This report covers 10 crystals of space group Cmcm that contain oxygen. Their maximum atomic spin moment, volume per atom and band gap on the k-point mesh were obtained from PBE+U calculations carried out in VASP and are given in the following table. Zero stands for any gap under 0.1 eV.

| crystal | max. spin moment of an atom (μB) | volume per atom (Å³) | gap on the k-point mesh (eV) |
|---|---|---|---|
| Rb2KMn2O4 | 3.7 | 20.13 | 0.00 |
| K3MnPdO4 | 3.8 | 18.36 | 1.40 |
| CsKMnO3 | 3.0 | 18.20 | 1.06 |
| RbVAgO3 | 1.1 | 16.23 | 1.58 |
| SrNi2Ge2O7 | 1.8 | 14.69 | 2.64 |
| K3VSi2O7 | 1.9 | 14.28 | 1.91 |
| KLiMnO3 | 2.9 | 12.45 | 1.02 |
| TiMn2O5 | 3.9 | 11.89 | 0.00 |
| Ca3Ti2VO9 | 1.0 | 11.81 | 1.31 |
| VMnTc2O8 | 4.4 | 10.93 | 0.00 |

On the whole, maximum atomic spin moment and band gap on the k-point mesh move in opposite directions across the table, although individual crystals depart from this. The comparison of K3MnPdO4 with KLiMnO3 runs against this tendency. Although the maximum atomic spin moment of K3MnPdO4 is larger, at 3.8 μB compared with 2.9 μB, its band gap on the k-point mesh of 1.40 eV is larger than the 1.02 eV of KLiMnO3. Taking separately the 6 crystals that contain manganese, one obtains a mean band gap on the k-point mesh of 0.58 eV. The other crystals give a mean of 1.86 eV.